# Outward shift of the neighbours and maximum shift of a host atom for a set of silicon vacancies in crystals that contain germanium

In this exercise we examine 16 silicon vacancies in crystals that contain germanium. The table reports their outward shift of the neighbours and maximum shift of a host atom, each calculated with MACE-MPA-0 as implemented in MACE 0.3.16.

```json
[
  {"crystal": "Si3Ge3SnC", "crystal structure": "Cm", "defect": "Si vacancy (site 3 of 3), cell of 31 atoms", "mean outward shift of neighbours (Å)": 0.4, "max. shift of a host atom (Å)": 0.52},
  {"crystal": "Si3Ge", "crystal structure": "Imm2", "defect": "Si vacancy (next to 1 Ge and 3 Si), +1% biaxial strain in the (010) plane, cell of 31 atoms", "mean outward shift of neighbours (Å)": 0.2, "max. shift of a host atom (Å)": 0.80},
  {"crystal": "Si13Ge3", "crystal structure": "Cm", "defect": "Si vacancy (site 9 of 13), cell of 31 atoms", "mean outward shift of neighbours (Å)": 0.1, "max. shift of a host atom (Å)": 0.76},
  {"crystal": "Ge2SiN4", "crystal structure": "P2_1/m", "defect": "Si vacancy, cell of 27 atoms", "mean outward shift of neighbours (Å)": 0.0, "max. shift of a host atom (Å)": 0.21},
  {"crystal": "Si15Ge", "crystal structure": "Cm", "defect": "Si vacancy (site 3 of 15), cell of 47 atoms", "mean outward shift of neighbours (Å)": -0.1, "max. shift of a host atom (Å)": 0.26},
  {"crystal": "Si5Ge3", "crystal structure": "P3m1", "defect": "Si vacancy (site 3 of 5), cell of 31 atoms", "mean outward shift of neighbours (Å)": -0.2, "max. shift of a host atom (Å)": 0.25},
  {"crystal": "Si3Ge5", "crystal structure": "P3m1", "defect": "Si vacancy (site 3 of 3), cell of 31 atoms", "mean outward shift of neighbours (Å)": -0.2, "max. shift of a host atom (Å)": 0.28},
  {"crystal": "Si2Ge", "crystal structure": "Cm", "defect": "Si vacancy (site 8 of 8), cell of 35 atoms", "mean outward shift of neighbours (Å)": -0.2, "max. shift of a host atom (Å)": 0.41},
  {"crystal": "SiGe3", "crystal structure": "P-6m2", "defect": "Si vacancy, cell of 31 atoms", "mean outward shift of neighbours (Å)": -0.3, "max. shift of a host atom (Å)": 0.53},
  {"crystal": "Si4GePb", "crystal structure": "P3m1", "defect": "Si vacancy (site 1 of 4), cell of 23 atoms", "mean outward shift of neighbours (Å)": -0.3, "max. shift of a host atom (Å)": 0.31},
  {"crystal": "Si7Ge", "crystal structure": "Amm2", "defect": "Si vacancy (site 1 of 5), cell of 31 atoms", "mean outward shift of neighbours (Å)": -0.3, "max. shift of a host atom (Å)": 0.39},
  {"crystal": "SiGe2", "crystal structure": "P3m1", "defect": "Si vacancy (next to 4 Ge), cell of 35 atoms", "mean outward shift of neighbours (Å)": -0.3, "max. shift of a host atom (Å)": 0.39},
  {"crystal": "Si3Ge5Sn2", "crystal structure": "C2", "defect": "Si vacancy (site 2 of 2), cell of 29 atoms", "mean outward shift of neighbours (Å)": -0.3, "max. shift of a host atom (Å)": 0.39},
  {"crystal": "Si6Ge5Sn", "crystal structure": "Cm", "defect": "Si vacancy (site 3 of 6), cell of 23 atoms", "mean outward shift of neighbours (Å)": -0.3, "max. shift of a host atom (Å)": 0.51},
  {"crystal": "SiGe4", "crystal structure": "C2/m", "defect": "Si vacancy, cell of 29 atoms", "mean outward shift of neighbours (Å)": -0.3, "max. shift of a host atom (Å)": 0.38},
  {"crystal": "SiGe", "crystal structure": "Cm", "defect": "Si vacancy (site 3 of 4), cell of 31 atoms", "mean outward shift of neighbours (Å)": -0.4, "max. shift of a host atom (Å)": 0.45}
]
```

No consistent connection between the outward shift of the neighbours and the maximum shift of a host atom can be discerned in these data. Among these crystals, the Si vacancy in Si3Ge has the largest maximum shift of a host atom and the Si vacancy in Ge2SiN4 the smallest.